Crystals of space group Cm and their calculated densities of states near the Fermi level

For 9 crystals of space group Cm, the densities of states near the Fermi level given in the table were obtained from r2SCAN calculations performed with the unnamed code. All calculations were carried out on structures that had been relaxed beforehand using PBEsol. Unlike the other columns, the mean atomic mass was obtained from the formula rather than from the calculations.

| crystal | DOS within 0.2 eV of the Fermi level (states/eV per atom) | mean atomic mass (u) |
|---|---|---|
| Ta5SbAs3 | 0.312 | 139.03 |
| Si3C2 | 0.111 | 21.66 |
| Al5Cu4Ag | 0.206 | 49.70 |
| Y2Al3SiSn | 0.279 | 57.94 |
| CrMoN2 | 0.525 | 43.99 |
| Si3GeC | 0.034 | 33.78 |
| NbW2SiGe5 | 0.291 | 94.65 |
| TaCrN2 | 0.488 | 65.24 |
| Si5Ge3C2 | 0.099 | 38.23 |

A higher density of states near the Fermi level is mostly found in crystals whose mean atomic mass is also higher. For NbW2SiGe5 and CrMoN2 the tendency does not hold. With 94.65 u, the mean atomic mass of NbW2SiGe5 is higher than the 43.99 u of CrMoN2, yet its density of states near the Fermi level, 0.291 states/eV per atom, is lower than 0.525 states/eV per atom.